# Band gaps of crystals of space group Cmmm that contain oxygen

Listed below are 8 crystals of space group Cmmm that contain oxygen. Their band gaps were calculated in FLEUR MaX-R8.1 with WC. Geometries come from a relaxation with PBEsol. Mean atomic mass: from the formula, not from the calculations.

| crystal | mean atomic mass (u) | band gap (eV) |
|---|---|---|
| Hf3NbO8 | 63.03 | 0.0 |
| Hf3WO8 | 70.61 | 0.0 |
| HfGeO4 | 52.52 | 1.6 |
| HfSiO4 | 45.10 | 1.8 |
| ZrSnO4 | 45.66 | 2.1 |
| HfTiO4 | 48.39 | 2.1 |
| HfSnO4 | 60.20 | 2.3 |
| Mg3ZnO4 | 25.29 | 3.4 |

Going down the group in HfSiO4 1.8 eV, HfGeO4 1.6 eV, HfSnO4 2.3 eV, band gap changes without a steady direction. Mostly, a crystal with a larger band gap has a lower mean atomic mass. For HfSnO4 the band gap is larger than for HfSiO4 (2.3 eV, 1.8 eV), but the mean atomic mass is higher (60.20 u, 45.10 u).